Listed below are 6 sheets that contain titanium with their effective hole mass, ionisation energy and effective electron mass. The values were calculated in VASP at the PBEsol level.

```
crystal,hole mass (mₑ),ionisation energy (eV),electron mass (mₑ)
MgTiO3,1.94,5.195,1.779
TiBr2,1.57,4.331,0.849
TiGeO3,1.16,5.703,2.997
TiSeS,0.35,6.148,0.652
Zr2TiSnS8,0.34,6.317,0.392
ZrHfTiSnS8,0.33,6.305,0.389
```

In most cases, a higher ionisation energy went with a smaller effective hole mass. The tendency did not hold for MgTiO3 and TiBr2. MgTiO3 had an ionisation energy of 5.195 eV and an effective hole mass of 1.94 mₑ, while TiBr2 had 4.331 eV and 1.57 mₑ, so the higher ionisation energy came with the larger effective hole mass. The 3 crystals that contain sulfur had a mean ionisation energy of 6.257 eV, the others one of 5.076 eV. No crystal in the table had an ionisation energy above that of Zr2TiSnS8, which was 6.317 eV, or below that of TiBr2, which was 4.331 eV.